Calculated shear modulus, Poisson's ratio and lattice parameter a of crystals with the Heusler structure

Calculated values of shear modulus, Poisson's ratio and lattice parameter a follow for 18 crystals with the Heusler structure. Method: PET-MAD-S 1.6. Program: UPET.

| crystal | shear modulus (GPa) | Poisson's ratio | a (Å) |
|---|---|---|---|
| Li2AlAg | 17.7 | 0.311 | 6.258 |
| ScAuHg2 | 21.5 | 0.386 | 6.830 |
| Ca2AgSb | 22.1 | 0.268 | 7.543 |
| LiAg2Sn | 22.4 | 0.344 | 6.614 |
| Sr2AuP | 28.3 | 0.250 | 7.500 |
| Mg2AgAu | 29.6 | 0.333 | 6.553 |
| LiIn2Pd | 30.1 | 0.315 | 6.558 |
| Ca2AuP | 30.6 | 0.260 | 7.118 |
| LiAlAg2 | 37.1 | 0.294 | 6.292 |
| LiIn2Rh | 39.2 | 0.320 | 6.458 |
| TiNbMo2 | 39.2 | 0.379 | 6.415 |
| TiTaMo2 | 47.3 | 0.375 | 6.408 |
| PaInRu2 | 49.4 | 0.359 | 6.611 |
| AlRu2Mo | 86.3 | 0.327 | 6.097 |
| Al2RhRu | 109.9 | 0.262 | 5.966 |
| Al2NiRu | 110.5 | 0.251 | 5.843 |
| Ru2SiGe | 120.6 | 0.265 | 5.923 |
| Al2CoRu | 127.0 | 0.237 | 5.822 |

Ca2AgSb has the largest lattice parameter a in the table, at 7.543 Å, and Al2CoRu the smallest, at 5.822 Å. As a rule, though with exceptions, a crystal with a larger lattice parameter a here has a lower shear modulus. One exception: Ca2AuP has a larger lattice parameter a than Li2AlAg, 7.118 Å against 6.258 Å, but a higher shear modulus, 30.6 GPa against 17.7 GPa. Among the crystals, the 6 that contain ruthenium average 6.044 Å in lattice parameter a. The others average 6.712 Å.